**Poisson's ratio and formation energy of crystals of three elements**

The table below lists the Poisson's ratio and formation energy of 9 crystals of three elements, all calculated with MACE-MPA-0 in MACE 0.3.16.

```json
[
  {"crystal": "TiZnO3 (C2/m)", "Poisson's ratio": 0.33, "formation energy (eV/atom)": -2.466},
  {"crystal": "MnSnN2 (C2/m)", "Poisson's ratio": 0.36, "formation energy (eV/atom)": 0.241},
  {"crystal": "MgZn5Se6 (P3m1)", "Poisson's ratio": 0.31, "formation energy (eV/atom)": -0.809},
  {"crystal": "Li2TiO3 (Immm)", "Poisson's ratio": 0.22, "formation energy (eV/atom)": -2.746},
  {"crystal": "FeNiPt (Imm2)", "Poisson's ratio": 0.32, "formation energy (eV/atom)": -0.166},
  {"crystal": "NiReBi (half-Heusler)", "Poisson's ratio": 0.45, "formation energy (eV/atom)": 0.954},
  {"crystal": "YGaO3 (P6_3/mmc)", "Poisson's ratio": 0.31, "formation energy (eV/atom)": -2.869},
  {"crystal": "FePb2H6 (Fm-3m)", "Poisson's ratio": 0.45, "formation energy (eV/atom)": 0.147},
  {"crystal": "VNiPt (P4/mmm)", "Poisson's ratio": 0.43, "formation energy (eV/atom)": 0.189}
]
```

There is a rough trend. A higher formation energy usually comes with a higher Poisson's ratio. This does not hold for MnSnN2 and FePb2H6, though: the formation energy of MnSnN2 is higher (0.241 eV/atom compared with 0.147 eV/atom), yet its Poisson's ratio is lower than that of FePb2H6 (0.36 compared with 0.45). Of all the crystals here, YGaO3 has the lowest formation energy, -2.869 eV/atom, and NiReBi the highest, 0.954 eV/atom.